Values of density of states near the Fermi level and mean nearest-neighbour distance for 14 crystals of two elements are given below. They were calculated with VASP at the optPBE-vdW level. Mean atomic mass comes from the chemical formula, not from the calculations.

```
crystal,structure,mean atomic mass (u),DOS within 0.2 eV of the Fermi level (states/eV per atom),mean nearest-neighbour distance (Å)
ZnO,CsCl type,41,0.375,2.34
Cu2Pt,I4/mmm,107,0.379,2.57
NbTe2,R3m,116,1.030,2.83
CdO,rock salt,64,0.274,2.40
MnB,I4_1/amd,33,0.690,1.99
Cu3Sn,Pmmn,77,0.278,2.65
CoGe,C2/m,66,0.575,2.40
NiGe,P6/mmm,66,0.706,2.47
NiGe,Pnma,66,0.338,2.36
Zn3Pt,P-6m2,98,0.379,2.69
Al3Pd2,P-3m1,59,0.244,2.55
Ni3Sn,P6_3/mmc,74,0.642,2.58
ZrN,rock salt,53,0.344,2.30
CO,zinc blende,14,0.261,1.90
```

The largest mean nearest-neighbour distance is found for NbTe2, with 2.83 Å. The smallest is found for CO, with 1.90 Å. Where the mean atomic mass is higher, the mean nearest-neighbour distance is mostly larger too. The tendency does not hold for NiGe (Pnma) and Al3Pd2. Here NiGe (Pnma) has the higher mean atomic mass, 66 u against 59 u, but a smaller mean nearest-neighbour distance, 2.36 Å against 2.55 Å.